## Young's modulus, Poisson's ratio and density across crystals of space group C2 that contain oxygen

The rows hold 6 crystals of space group C2 that contain oxygen. Their Young's modulus, Poisson's ratio and density are calculated values, obtained with MACE-MPA-0 in MACE 0.3.16. Mean atomic mass comes from the formula alone, not from the calculations.

```
crystal,Young's modulus (GPa),mean atomic mass (u),Poisson's ratio,density (g/cm³)
LuTaO4,157,70.0,0.31,9.1
Na2AlInSi4O12,156,24.6,0.26,3.6
Mg3ZnSi4O12,135,22.1,0.25,3.2
Li4Al3GaO8,129,19.2,0.26,2.9
ZrTiGe4O12,106,34.5,0.28,4.1
MgZn3Cd2O6,85,45.1,0.37,5.4
```

The Poisson's ratio ranges from 0.25 for Mg3ZnSi4O12 to 0.37 for MgZn3Cd2O6. Where the Poisson's ratio is higher, the density is mostly higher too. One exception is Li4Al3GaO8. Its Poisson's ratio is higher than that of Mg3ZnSi4O12, 0.26 against 0.25. Yet its density is lower, 2.9 g/cm³ against 3.2 g/cm³.